**Calculated outward shift of the neighbours and defect formation energy for point defects in crystals that contain selenium**

This brief covers 12 point defects in crystals that contain selenium. The outward shift of the neighbours and defect formation energy in the table come from my PBE calculations in Quantum ESPRESSO 7.5.

| crystal | crystal structure | defect | mean outward shift of neighbours (Å) | defect formation energy (eV) |
|---|---|---|---|---|
| Mg2BeSeS2 | P3m1 | Be vacancy, cell of 23 atoms | 0.24 | 3.64 |
| Zn2SeS | P-4m2 | Zn vacancy, +3% biaxial strain in the (001) plane, cell of 31 atoms | −0.01 | 3.59 |
| ZnCdTeSe | R3m | Zn-on-Te antisite, cell of 28 atoms | −0.02 | 3.53 |
| Cd6Se5S | Cm | Cd vacancy (site 2 of 6), cell of 23 atoms | −0.07 | 3.43 |
| Zn2Cd3SeS4 | R3m | S vacancy (site 3 of 4), cell of 29 atoms | 0.10 | 3.12 |
| La3CuGeSe7 | P6_3 | Cu-on-Se antisite (site 1 of 3), cell of 24 atoms | −0.49 | 3.00 |
| Sc2TeSe2 | – | Te vacancy, sheet, cell of 34 atoms | 0.20 | 2.42 |
| Cd2TeSe | R3m | Te vacancy (site 2 of 2), cell of 31 atoms | −0.12 | 2.27 |
| PdSe2 | Pa-3 | Se vacancy, cell of 23 atoms | 0.01 | 0.97 |
| PtTeSe | P3m1 | Pt-on-Te antisite, cell of 27 atoms | −0.20 | 0.78 |
| Ba2CuSeO2 | P4/mmm | Cu vacancy, cell of 23 atoms | 0.20 | 0.56 |
| Na2SeO | P4/mmm | O vacancy, cell of 31 atoms | 0.14 | −0.19 |

I find the highest defect formation energy for the Be vacancy in Mg2BeSeS2 (3.64 eV) and the lowest for the O vacancy in Na2SeO (−0.19 eV). The outward shift of the neighbours does not follow the defect formation energy in any clear way here. Defect energies are for neutral defects, with atoms exchanged with the pure elements.